## Calculated substitution energy and distance to the site's neighbours across point defects in crystals that contain carbon

This table covers 15 point defects in crystals that contain carbon. Its columns show the substitution energy and distance to the site's neighbours. Each value is the result of a calculation with PET-MAD-S 1.6, done in UPET 0.3.1.

| crystal | crystal structure | defect | substitution energy (eV) | mean distance to neighbours (Å) |
|---|---|---|---|---|
| ZrHfCN | R3m | Na-doped, cell of 28 atoms | 3.8 | 2.420 |
| NbSiC2 | R3m | Bi-doped, cell of 28 atoms | 3.6 | 2.311 |
| VAlC2 | R3m | Pb-doped, cell of 28 atoms | 2.9 | 2.242 |
| Nb2MoCN2 | P-6m2 | In-doped, cell of 24 atoms | 2.5 | 2.288 |
| TaNbC2 | R-3m | W-doped, cell of 28 atoms | 1.8 | 2.206 |
| SiGe2C3 | Cm | In-doped, cell of 36 atoms | 1.2 | 2.213 |
| TaSiC2 | P3m1 | Ga-doped, cell of 48 atoms | 1.0 | 2.044 |
| Ta2NbSiC2 | I4mm | Mo-doped, cell of 30 atoms | 1.0 | 2.189 |
| Y2C2IBr | – | Se-doped, sheet, cell of 24 atoms | 0.9 | 2.785 |
| Ti2CN | P4/mmm | Zr-doped, cell of 32 atoms | 0.6 | 2.218 |
| Nb2C | Pnma | P-doped, cell of 24 atoms | 0.5 | 2.362 |
| ZrHf2C2 | R-3m | Nb-doped, cell of 35 atoms | 0.5 | 2.335 |
| Si2Ge3C | Cm | As-doped, cell of 36 atoms | 0.4 | 2.034 |
| LaC2 | I4/mmm | Y-doped, cell of 24 atoms | 0.2 | 2.731 |
| Hf3TiC4 | Pm-3m | N-doped, cell of 32 atoms | -2.3 | 2.302 |

Na-doped ZrHfCN has the highest substitution energy in the table, at 3.8 eV. N-doped Hf3TiC4 has the lowest, at -2.3 eV. There is no obvious pattern between the distance to the site's neighbours and the substitution energy in these data. By distance to the site's neighbours, Bi-doped NbSiC2 and N-doped Hf3TiC4 are almost twins, at 2.311 Å and 2.302 Å. By substitution energy they are not. It is 3.6 eV for Bi-doped NbSiC2 and -2.3 eV for N-doped Hf3TiC4.